### Computed mean nearest-neighbour distance and work function across films with (101) faces

Below you'll find mean nearest-neighbour distance and work function of 13 films with (101) faces, as calculated with PBEsol in VASP.

```json
[
  {"crystal": "CuO(101)", "crystal structure": "–", "film": "8 Å, O at the surface", "mean nearest-neighbour distance (Å)": 1.856, "work function (eV)": 5.44},
  {"crystal": "Co2B(101)", "crystal structure": "I4/mcm", "film": "6.4 Å", "mean nearest-neighbour distance (Å)": 2.031, "work function (eV)": 4.82},
  {"crystal": "Fe2B(101)", "crystal structure": "I4/mcm", "film": "4.8 Å", "mean nearest-neighbour distance (Å)": 2.041, "work function (eV)": 4.45},
  {"crystal": "NiS(101)", "crystal structure": "P4_2/mmc", "film": "14.2 Å", "mean nearest-neighbour distance (Å)": 2.120, "work function (eV)": 5.46},
  {"crystal": "CaCo2As2(101)", "crystal structure": "I4/mmm", "film": "3.7 Å", "mean nearest-neighbour distance (Å)": 2.336, "work function (eV)": 4.55},
  {"crystal": "TlNi2Se2(101)", "crystal structure": "I4/mmm", "film": "7.3 Å", "mean nearest-neighbour distance (Å)": 2.358, "work function (eV)": 4.76},
  {"crystal": "TiNiSi4(101)", "crystal structure": "P4/mmm", "film": "12.6 Å", "mean nearest-neighbour distance (Å)": 2.364, "work function (eV)": 4.98},
  {"crystal": "Pt2Si(101)", "crystal structure": "I4/mmm", "film": "16.4 Å", "mean nearest-neighbour distance (Å)": 2.421, "work function (eV)": 5.00},
  {"crystal": "CsMn2P2(101)", "crystal structure": "I4/mmm", "film": "3.6 Å", "mean nearest-neighbour distance (Å)": 2.455, "work function (eV)": 3.92},
  {"crystal": "Ta2Co(101)", "crystal structure": "I4/mcm", "film": "7.6 Å", "mean nearest-neighbour distance (Å)": 2.466, "work function (eV)": 4.38},
  {"crystal": "BaCu2As2(101)", "crystal structure": "–", "film": "8 Å, As at the surface", "mean nearest-neighbour distance (Å)": 2.541, "work function (eV)": 4.41},
  {"crystal": "CuBi2(101)", "crystal structure": "I4/mcm", "film": "8.8 Å", "mean nearest-neighbour distance (Å)": 2.726, "work function (eV)": 4.10},
  {"crystal": "Hf2Ge(101)", "crystal structure": "–", "film": "8 Å, Hf at the surface", "mean nearest-neighbour distance (Å)": 2.742, "work function (eV)": 3.64}
]
```

There is a tendency for work function and mean nearest-neighbour distance to move in opposite directions: where the work function is larger, the mean nearest-neighbour distance is usually smaller. Against the tendency, Pt2Si(101) and Fe2B(101) stand the other way round in mean nearest-neighbour distance: Pt2Si(101) has the larger work function (5.00 eV vs. 4.45 eV), but a mean nearest-neighbour distance of 2.421 Å, which is larger than 2.041 Å.

Similar work function doesn't guarantee similar mean nearest-neighbour distance. For Fe2B(101) and Ta2Co(101), the work function is 4.45 eV and 4.38 eV, while the mean nearest-neighbour distance is 2.041 Å and 2.466 Å. The largest work function in the table belongs to NiS(101) at 5.46 eV, and the smallest to Hf2Ge(101) at 3.64 eV.